Calculated band gaps of crystals of space group P4/mmm that contain chlorine

For 7 crystals of space group P4/mmm that contain chlorine, I calculated the band gaps with LDA as implemented in GPAW 26.7.0. The results are collected in the following table. The structures used here are those obtained from an earlier relaxation with PBEsol. Unlike the other columns, the mean atomic mass was not calculated but obtained from the formula. I should add that these results say nothing about whether each crystal can actually be made. Some have not been made and exist only on paper.

```
crystal,mean atomic mass (u),band gap (eV)
Ag4BrCl3,77.22,0.000
Y2PCl3,52.52,0.000
In4BrCl3,80.69,0.726
LuBi2ClO4,86.55,1.096
Cs2LiBiCl6,69.44,1.228
CsPbBrCl2,98.18,1.411
K2PdCl4,46.63,1.438
```

A similar band gap does not imply a similar mean atomic mass, as CsPbBrCl2 and K2PdCl4 show: their band gaps are 1.411 eV and 1.438 eV, their mean atomic masses 98.18 u and 46.63 u. For these crystals, knowing the band gap says little about the mean atomic mass.